Computed band gaps for crystals of space group C2/c

The table reports band gaps for 8 crystals of space group C2/c. These values were not measured but calculated, with mBJ in VASP. The crystal structures had previously been relaxed with PBE. Unlike the other quantities, the mean atomic mass was not calculated but derived from the formula.

```
crystal  mean atomic mass (u)  band gap (eV)
NaLiC2                  13.49            4.9
K2SiO3                  25.71            5.3
Y2C2N4O                 30.43            4.4
K2GeO3                  33.14            4.7
Nb2O5                   37.97            3.3
CsGaS2                  66.69            4.5
Cu2PbO2                 73.26            0.6
Ag2PbO2                 90.99            1.9
```

The band gap is largest for K2SiO3 (5.3 eV) and smallest for Cu2PbO2 (0.6 eV). Crystals with a larger band gap tend to have a lower mean atomic mass. An exception to this tendency is provided by K2SiO3 and NaLiC2: K2SiO3 has the larger band gap of the two (5.3 eV against 4.9 eV), yet its mean atomic mass (25.71 u) is higher than that of NaLiC2 (13.49 u).